Gap between filled and empty levels and maximum atomic spin moment for point defects in crystals that contain manganese: calculated values

The following table holds calculated values of the gap between filled and empty levels and maximum atomic spin moment for 6 point defects in crystals that contain manganese. The calculations were done with r2SCAN in VASP. The crystal structures had been relaxed with PBE before these calculations were made.

\begin{tabular}{lrrrr}
\hline
crystal & crystal structure & defect & gap between filled and empty levels (eV) & max. spin moment of an atom (μB) \\
\hline
MnS & R-3m & Fe-doped, cell of 28 atoms & 0.0 & 4.32 \\
Li2MgMn3O8 & R-3m & Li vacancy, cell of 27 atoms & 0.0 & 2.90 \\
MnAs2O6 & P-31m & As vacancy, cell of 26 atoms & 0.0 & 3.14 \\
LiNbMnO4 & P4\_322 & Mn vacancy, cell of 27 atoms & 0.4 & 4.44 \\
ZrMnO3 & R3c & In-doped, cell of 40 atoms & 0.5 & 4.48 \\
Mn3O4 & I4\_1/amd & Cd-doped, cell of 28 atoms & 0.7 & 4.43 \\
\hline
\end{tabular}

A tendency can be seen for the maximum atomic spin moment to be larger where the gap between filled and empty levels is larger. Against this tendency, Cd-doped Mn3O4 has a larger gap between filled and empty levels than the Mn vacancy in LiNbMnO4 (0.7 eV against 0.4 eV) and still a smaller maximum atomic spin moment (4.43 μB against 4.44 μB).